Computed values for sheets that contain hafnium: ionisation energy and electron affinity

The table covers 11 sheets that contain hafnium. Its columns give the ionisation energy and electron affinity, as calculated with r2SCAN+rVV10 in VASP. Structure relaxation was done earlier, with r2SCAN.

```
crystal,ionisation energy (eV),electron affinity (eV)
HfSn3S8,6.973,5.796
HfPt2SnS8,6.583,5.312
HfPtS4,6.426,5.280
HfS2,6.737,5.048
HfSeS,6.147,5.008
Zr3HfTe2Se4S2,5.377,4.993
ZrHfTeSe2S,5.347,4.955
HfSe2,5.952,4.922
ZrHf3Te2Se4S2,5.322,4.898
HfTe2,4.861,4.771
Hf4Te5Se3,4.928,4.769
```

The smallest electron affinity is found for Hf4Te5Se3, with 4.769 eV. The largest is found for HfSn3S8, with 5.796 eV. Crystals with a larger electron affinity mostly have a higher ionisation energy as well. Compare HfPt2SnS8 and HfS2. The electron affinity is 5.312 eV for HfPt2SnS8 and 5.048 eV for HfS2. The ionisation energy is 6.583 eV for HfPt2SnS8 and 6.737 eV for HfS2. So HfPt2SnS8 has the larger electron affinity but the lower ionisation energy. The 5 crystals that contain tellurium have a mean electron affinity of 4.877 eV. The others have a mean of 5.228 eV.